### Net spin moment per atom and band gap of crystals that contain oxygen

Below are the net spin moment per atom and band gap for 9 crystals that contain oxygen. All values come from r2SCAN+D3(BJ) calculations that I ran in the unnamed code.

<table>
<tr><th>crystal</th><th>net moment per atom (μB)</th><th>band gap (eV)</th></tr>
<tr><td>Sr3ZrRuO7 (I4mm)</td><td>0.18</td><td>0.0</td></tr>
<tr><td>YV3O6 (R3)</td><td>0.60</td><td>0.0</td></tr>
<tr><td>TiRuO4 (Cmmm)</td><td>0.33</td><td>0.0</td></tr>
<tr><td>VClO (Pmmn)</td><td>0.67</td><td>0.2</td></tr>
<tr><td>BaCaAlRuO6 (F-43m)</td><td>0.30</td><td>0.6</td></tr>
<tr><td>Ba2AlRuO6 (Fm-3m)</td><td>0.30</td><td>0.6</td></tr>
<tr><td>VMoO5 (P4/n)</td><td>0.14</td><td>0.7</td></tr>
<tr><td>Sm2Hf2O7 (Fd-3m)</td><td>0.91</td><td>1.1</td></tr>
<tr><td>Nd2Hf2O7 (Fd-3m)</td><td>0.55</td><td>1.9</td></tr>
</table>

Within this table, the band gap does not follow the net spin moment per atom in either direction. Mean net spin moment per atom: 0.28 μB for the 4 crystals that contain ruthenium, 0.57 μB for the others.